The table below lists the volume per atom and net spin moment per atom of 16 crystals that contain cobalt, calculated with PBEsol in the unnamed code.

| crystal | volume per atom (Å³) | net moment per atom (μB) |
|---|---|---|
| Mn3CoB4 (Pm) | 7.9 | 0.694 |
| CoNiB (Ima2) | 8.4 | 0.117 |
| MnCo5Ni4 (P3m1) | 10.3 | 0.907 |
| CoNi8 (I4/mmm) | 10.4 | 0.748 |
| Co8Si3Ge (Pm) | 10.5 | 0.150 |
| CoCu3 (Cu3Au type) | 11.1 | 0.313 |
| Fe4Co6NiPt (Fmm2) | 11.2 | 1.734 |
| Co3W (Cu3Au type) | 11.2 | 0.139 |
| GaFeCo2 (Heusler) | 11.2 | 1.248 |
| Cd2Co3Cu3N2 (P-4m2) | 11.3 | 0.194 |
| TiCo2 (P6_3/mmc) | 11.7 | 0.175 |
| Fe6CoPt (R-3m) | 11.8 | 2.257 |
| Co3Cu3Sn2 (R3m) | 13.0 | 0.317 |
| ZrCo2Pt2 (I4/mmm) | 15.3 | 0.628 |
| Mn3Co2PtSb3 (P3m1) | 16.8 | 1.115 |
| Ba4Co2Cu4Se3SO4 (Amm2) | 17.2 | 0.224 |

The net spin moment per atom and the volume per atom show no clear relation in this table.

Some of these crystals exist only on paper, and calculations like these cannot tell which of them can be made.